# Calculated density and volume per atom of crystals that contain hafnium

Calculations with optB88-vdW, carried out in SIESTA, provided the density and volume per atom of the 9 crystals that contain hafnium given in the table. The mean atomic mass depends only on the chemical formula and is therefore not a result of the calculations.

```
crystal,mean atomic mass (u),density (g/cm³),volume per atom (Å³)
HfW3O8 (C2/m),71.5,10.151,11.70
HfCoB (P-62m),82.7,11.619,11.83
Zr4HfN5 (R-3m),61.3,8.415,12.11
HfAlRu3N3 (P-6m2),68.8,9.440,12.11
Hf2CN (P4/mmm),95.7,13.075,12.16
KLaHfTiO6 (Pm),50.0,6.335,13.12
ZrHfSn2O6 (Pmm2),60.3,6.872,14.57
HfMoO5 (I4mm),50.6,4.327,19.43
ZrHfS4 (P2/m),66.3,4.874,22.60
```

Where the density is higher, the mean atomic mass is mostly higher too. One deviation from the trend is found when ZrHfSn2O6 is compared with ZrHfS4: with a higher density (6.872 g/cm³ against 4.874 g/cm³), ZrHfSn2O6 nevertheless has a mean atomic mass that is lower (60.3 u against 66.3 u).

The lower density of ZrHfS4 compared with ZrHfSn2O6, despite its heavier atoms, is explained by its larger volume per atom, 22.60 Å³ against 14.57 Å³. The highest density in the table is found for Hf2CN, at 13.075 g/cm³, and the lowest for HfMoO5, at 4.327 g/cm³. Averaged over the 3 crystals that contain nitrogen, the density is 10.310 g/cm³. For the other crystals, the average is 7.363 g/cm³.